### Mean nearest-neighbour distance, transverse speed of sound, Poisson's ratio and formation energy computed for crystals that contain sulfur

For 7 crystals that contain sulfur, the mean nearest-neighbour distance, transverse speed of sound, Poisson's ratio and formation energy were calculated at the PBE level using the unnamed plane-wave code. The results are collected in the following table.

| crystal | structure | mean nearest-neighbour distance (Å) | transverse speed of sound (km/s) | Poisson's ratio | formation energy (eV/atom) |
|---|---|---|---|---|---|
| Sb2Te2S | P2_1/m | 2.7732 | 1.19 | 0.23 | -0.1358 |
| Ni3SnPbS2 | R-3m | 2.3662 | 1.86 | 0.31 | -0.3489 |
| ZnHg2S3 | Imm2 | 2.4385 | 1.78 | 0.34 | -0.3605 |
| MnZnS2 | Cm | 2.3491 | 2.53 | 0.33 | -0.7179 |
| BaSnSO2 | P4/mmm | 2.3929 | 3.14 | 0.23 | -1.5945 |
| ScBS2O | Cc | 1.7093 | 3.81 | 0.28 | -1.7139 |
| Zr4Te3SO4 | R3 | 2.3493 | 2.44 | 0.35 | -2.0694 |

The highest transverse speed of sound in the table belongs to ScBS2O, with 3.81 km/s. The lowest belongs to Sb2Te2S, with 1.19 km/s. In general, the higher the transverse speed of sound, the smaller the mean nearest-neighbour distance, although the trend is not strict. An exception: BaSnSO2 has a higher transverse speed of sound than Zr4Te3SO4 (3.14 km/s and 2.44 km/s), but the mean nearest-neighbour distance of BaSnSO2, 2.3929 Å, is larger than that of Zr4Te3SO4, 2.3493 Å. Averaged over the 3 crystals that contain oxygen, the transverse speed of sound is 3.13 km/s, compared with 1.84 km/s for the remaining crystals.